**Minimum direct gaps for crystals that contain oxygen**

VASP calculations with PBEsol+U gave the minimum direct gaps of the 18 crystals that contain oxygen tabulated below. All calculations use structures relaxed earlier with PBE. The mean atomic mass is not calculated but follows from the formula.

| crystal | structure | minimum direct gap (eV) | mean atomic mass (u) |
|---|---|---|---|
| TiSiO4 | C2 | 4.139 | 23 |
| Mg2HfSnO6 | R3 | 3.663 | 44 |
| ZrTiO4 | P2_1/m | 3.382 | 34 |
| Li2O | Pn-3m | 3.106 | 10 |
| BaTi2PbO6 | P4mm | 2.877 | 54 |
| BaSrHfTiO6 | Pmmm | 2.773 | 55 |
| TiO2 | I4_1/amd | 2.762 | 27 |
| LaAl2BiO6 | R32 | 2.691 | 50 |
| YNbO4 | Cmmm | 2.354 | 41 |
| Zr2TiSnO8 | I-42m | 2.255 | 40 |
| TiSi3O8 | C2/m | 2.162 | 22 |
| HfGeO4 | I4_1md | 1.678 | 53 |
| TiSiO4 | Cmmm | 1.529 | 23 |
| ZnSn2O5 | Cmcm | 1.341 | 48 |
| SrCaSn2O6 | P4/mmm | 1.159 | 46 |
| VAlO4 | I-4m2 | 0.968 | 24 |
| W2MoO9 | P4/mmm | 0.711 | 51 |
| W2MoO9 | P-3m1 | 0.584 | 51 |

The largest minimum direct gap belongs to TiSiO4 (C2) (4.139 eV), the smallest minimum direct gap to W2MoO9 (P-3m1) (0.584 eV). Across these crystals, mean atomic mass and minimum direct gap vary without a clear connection. LaAl2BiO6 and W2MoO9 (P4/mmm) are close in mean atomic mass, at 50 u and 51 u, yet far apart in minimum direct gap, at 2.691 eV and 0.711 eV. Of the crystals, 8 contain titanium. Their mean minimum direct gap is 2.735 eV, against 1.825 eV for the rest.